**Band gaps for a set of crystals of three elements**

Below you will find 14 crystals of three elements, together with their band gaps. These numbers were calculated using GPAW and PBE0@PBE. Note for beginners: the structures were not relaxed with the same method. That step was done beforehand with r2SCAN. The mean atomic mass is fixed by the formula alone, so it does not depend on the calculations.

```
crystal            band gap (eV)  mean atomic mass (u)
HfSn3O8 (P2)                 4.8                 55.22
LuAlO3 (Imma)                7.1                 49.99
K5NaSb2 (P3m1)               1.4                 57.75
YNbO4 (P2/c)                 6.1                 40.97
LiBC (P6_3/mmc)              2.2                  9.92
HfSnO4 (I4_1md)              4.8                 60.20
H4BrN (P-43m)                6.2                 16.32
NaTaN2 (R-3m)                3.0                 57.99
Si7SnC8 (Cm)                 3.2                 25.71
CaAl2C2 (P-3m1)              2.3                 23.61
TaO2F (P4/mmm)               4.1                 57.99
TaNbO5 (Pmc2_1)              5.3                 50.55
Cs2PtF6 (Fm-3m)              5.7                 63.88
CaBrCl (P2_12_12)            7.0                 51.81
```

Of the crystals in the table, LuAlO3 has the largest band gap, at 7.1 eV, and K5NaSb2 has the smallest, at 1.4 eV. There is no clear link between the mean atomic mass and the band gap among these crystals. Although K5NaSb2 and TaO2F are almost level in mean atomic mass (57.75 u against 57.99 u), the band gap of K5NaSb2 is 1.4 eV and that of TaO2F is 4.1 eV.